We calculated the maximum shift of a host atom and outward shift of the neighbours of 11 point defects in crystals that contain cadmium with Stillinger-Weber in LAMMPS, and the results are listed below.

```
crystal      crystal structure                                                                  defect  max. shift of a host atom (Å)  mean outward shift of neighbours (Å)
Zn2CdHg3Te6               P3m1                              Zn vacancy (site 2 of 2), cell of 35 atoms                           1.07                                -0.301
ZnCd2Te3                 I-4m2                                     Zn-on-Cd antisite, cell of 30 atoms                           0.12                                -0.115
Zn2CdSe3                P6_3mc                              Zn vacancy (site 1 of 2), cell of 47 atoms                           0.64                                -0.262
CdHgTeS                   P3m1  Cd vacancy, +0.8% biaxial strain in the (0001) plane, cell of 35 atoms                           0.49                                -0.304
CdZnS2                    P3m1                              Zn vacancy (site 1 of 3), cell of 35 atoms                           0.63                                -0.213
ZnCdHgS3                  P3m1                              Cd vacancy (site 2 of 2), cell of 35 atoms                           0.12                                -0.011
Cd2HgTe2Se                P3m1                    Te vacancy (next to 3 Cd and 1 Hg), cell of 23 atoms                           2.79                                -0.780
Zn3Cd2SeS4                 R3m                       Zn-on-Cd antisite (site 2 of 2), cell of 30 atoms                           0.13                                -0.119
Cd6Te2SeS3                P3m1                              Te vacancy (site 1 of 2), cell of 35 atoms                           0.21                                -0.148
CdS                   wurtzite   S vacancy, −1.6% biaxial strain in the (0001) plane, cell of 35 atoms                           0.01                                 0.004
Cd2HgSeS2                 P3m1              Hg-on-Cd antisite (next to 3 S and 1 Se), cell of 24 atoms                           0.01                                 0.005
```

The maximum shift of a host atom and the outward shift of the neighbours mostly pull in opposite directions here: a larger maximum shift of a host atom usually comes with a smaller outward shift of the neighbours. The Zn vacancy in Zn2CdSe3 goes against this: its maximum shift of a host atom is larger than that of the Cd vacancy in CdHgTeS (0.64 Å against 0.49 Å), yet its outward shift of the neighbours is larger (-0.262 Å against -0.304 Å). The outward shift of the neighbours ranges from -0.780 Å for the Te vacancy in Cd2HgTe2Se up to 0.005 Å for the Hg-on-Cd antisite in Cd2HgSeS2.